# A table of elastic constant C33, elastic constant C44 and maximum zone-centre phonon frequency without LO shift for crystals of space group P3m1

The table below lists the elastic constant C33, elastic constant C44 and maximum zone-centre phonon frequency without LO shift of 17 crystals of space group P3m1, calculated with GFN1-xTB in tblite.

```
crystal	C33 (GPa)	C44 (GPa)	max. phonon at Γ, no LO shift (cm⁻¹)
TaW2MoS8	87.38	6.49	446
In3TlAs4	88.10	12.16	235
In4As3P	100.79	12.44	335
Ge5C7	87.19	12.90	1161
Si3Sn13	104.32	16.25	343
Ge5Sn7	104.45	16.26	238
In3AsP2	101.51	17.97	337
AlInP2	136.37	22.49	372
Ge11Pb	114.15	23.10	229
AlGa2In3P6	145.51	24.23	387
Al2GaAs3	113.54	25.01	348
Al3GaIn2P6	144.27	25.30	396
Al3Ga3SbP5	144.79	26.19	458
Al2GaIn3P6	130.93	26.76	390
SiGe4Sn	123.86	27.81	346
Al5InP6	131.83	28.45	407
B2AsN	602.20	116.21	906
```

Where the elastic constant C44 is higher, the elastic constant C33 is usually higher too. An exception is SiGe4Sn: its elastic constant C44 is higher than that of AlGa2In3P6 (27.81 GPa against 24.23 GPa), yet its elastic constant C33 is lower (123.86 GPa against 145.51 GPa). Among these crystals, TaW2MoS8 has the lowest elastic constant C44 (6.49 GPa) and B2AsN the highest (116.21 GPa).